### Transverse speed of sound and longitudinal speed of sound of crystals that contain terbium: calculated values

The transverse speed of sound and longitudinal speed of sound of 6 crystals that contain terbium are given below. These values come from calculations with MACE-MPA-0 in MACE 0.3.16.

| crystal | structure | transverse speed of sound (km/s) | longitudinal speed of sound (km/s) |
|---|---|---|---|
| TbZn2Ga | Heusler | 0.8 | 2.8 |
| LiTbBi | half-Heusler | 1.6 | 2.8 |
| LiTbPb | half-Heusler | 2.0 | 3.3 |
| LiTbSn | half-Heusler | 2.2 | 3.7 |
| LiTbSi | half-Heusler | 2.8 | 4.8 |
| TbH2 | fluorite | 2.8 | 4.8 |

Next we compare the longitudinal speed of sound with the transverse speed of sound. Crystals with a higher longitudinal speed of sound mostly have a higher transverse speed of sound as well.